For 11 vanadium vacancies, the defect formation energy and density of states near the Fermi level were calculated with PBE using GPAW 26.7.0, and the results are collected in the following table.

```
crystal   crystal structure                       defect  defect formation energy (eV)  DOS within 0.4 eV of the Fermi level (states/eV per atom)
HfNb2VC4                R3m  V vacancy, cell of 31 atoms                          5.43                                                       0.34
Ta2VC3                P-3m1  V vacancy, cell of 23 atoms                          4.21                                                       0.33
TaVC2                P4/mmm  V vacancy, cell of 31 atoms                          3.91                                                       0.45
V3Al                  Pm-3n  V vacancy, cell of 31 atoms                          2.05                                                       1.37
V4GeS8                F-43m  V vacancy, cell of 25 atoms                          2.90                                                       0.37
TiVC2                  R-3m  V vacancy, cell of 27 atoms                          6.23                                                       0.35
ZrVSi                P4/nmm  V vacancy, cell of 23 atoms                          2.90                                                       0.69
V                       bcc  V vacancy, cell of 31 atoms                          2.32                                                       1.54
ScV4N5               P4/mmm  V vacancy, cell of 29 atoms                          3.17                                                       0.49
VGe3                  Pm-3n  V vacancy, cell of 31 atoms                          0.77                                                       0.67
Nb2VCN2              I4/mmm  V vacancy, cell of 29 atoms                          1.59                                                       0.40
```

The density of states near the Fermi level ranges from 0.33 states/eV per atom for the V vacancy in Ta2VC3 to 1.54 states/eV per atom for the V vacancy in V. In these crystals, a higher defect formation energy generally goes along with a lower density of states near the Fermi level. Comparing the V vacancy in ZrVSi with the V vacancy in Nb2VCN2 shows a departure from the tendency: the V vacancy in ZrVSi has the higher defect formation energy (2.90 eV versus 1.59 eV) but the higher density of states near the Fermi level (0.69 states/eV per atom versus 0.40 states/eV per atom). The energies listed are for neutral defects, where atoms are exchanged with the pure elements.